Density of states near the Fermi level and volume per atom for a set of crystals that contain zirconium

The table lists density of states near the Fermi level and volume per atom for 12 crystals that contain zirconium, calculated with PBE in VASP. The mean atomic mass is taken from the formula, not computed.

```
crystal	structure	mean atomic mass (u)	DOS within 0.2 eV of the Fermi level (states/eV per atom)	volume per atom (Å³)
ZrW	Cmmm	137.53	1.25	18.6
Zr2InTe3	P-3m1	113.34	0.48	29.0
Zr4CoHg	I422	104.07	1.30	20.4
ZrAg2	I4/mmm	102.32	0.57	19.2
Cs2ZrAsP	Immm	92.59	1.14	41.5
ZrHf4CN4	R3m	87.32	0.31	12.0
Zr3Ru2WSi3	Amm2	82.66	0.39	16.3
Zr2HfAl3Ni3	Amm2	68.66	0.51	16.0
Zr4HfN5	C2/m	61.34	0.34	12.0
ZrHf2Si2N5	I4/mmm	57.44	0.34	11.0
Zr4Al2CN	P-3m1	55.61	0.40	17.0
BaZr3O6	P4/mmm	50.70	0.56	14.4
```

A larger volume per atom generally goes with a higher density of states near the Fermi level here, though not in every case. An exception: Zr2InTe3 has a larger volume per atom than ZrW (29.0 Å³ against 18.6 Å³), yet its density of states near the Fermi level is lower (0.48 states/eV per atom against 1.25 states/eV per atom). Zr4Al2CN is another exception: its volume per atom is larger than that of BaZr3O6 (17.0 Å³ against 14.4 Å³), yet its density of states near the Fermi level, 0.40 states/eV per atom, is lower than the 0.56 states/eV per atom of BaZr3O6. Of all entries, Zr4CoHg reaches the highest density of states near the Fermi level, 1.30 states/eV per atom, while ZrHf4CN4 has the lowest density of states near the Fermi level, 0.31 states/eV per atom.

These results say nothing about whether every crystal listed can be made. Some have only been proposed on paper.